# Table of formation energy, density of states near the Fermi level, mean nearest-neighbour distance and density, crystals of space group P6/mmm

The table lists formation energy, density of states near the Fermi level, mean nearest-neighbour distance and density for 8 crystals of space group P6/mmm, calculated with LDA in SIESTA. Volumes calculated with LDA are usually a little smaller than measured ones, so densities end up a little too high.

| crystal | formation energy (eV/atom) | DOS within 0.2 eV of the Fermi level (states/eV per atom) | mean nearest-neighbour distance (Å) | density (g/cm³) |
|---|---|---|---|---|
| SrGa2Au3 | -0.49 | 0.44 | 2.761 | 11.399 |
| CaPt5 | -0.48 | 0.57 | 2.714 | 16.050 |
| YRh5 | -0.26 | 1.22 | 2.634 | 10.405 |
| Ni3Sn2Sb | -0.11 | 0.65 | 2.580 | 9.029 |
| Ni3AuSn2 | -0.02 | 0.56 | 2.551 | 10.727 |
| Ni3CuSn2 | 0.06 | 0.48 | 2.511 | 8.770 |
| YCu5 | -0.20 | 0.52 | 2.500 | 8.223 |
| YFe5 | -0.07 | 0.97 | 2.444 | 7.848 |

As a rule, the mean nearest-neighbour distance is larger in crystals whose density is higher. The tendency does not hold for CaPt5 and SrGa2Au3. Despite a higher density (16.050 g/cm³ against 11.399 g/cm³), CaPt5 has a smaller mean nearest-neighbour distance, 2.714 Å against 2.761 Å. SrGa2Au3 has the largest mean nearest-neighbour distance, 2.761 Å. YFe5 has the smallest, 2.444 Å.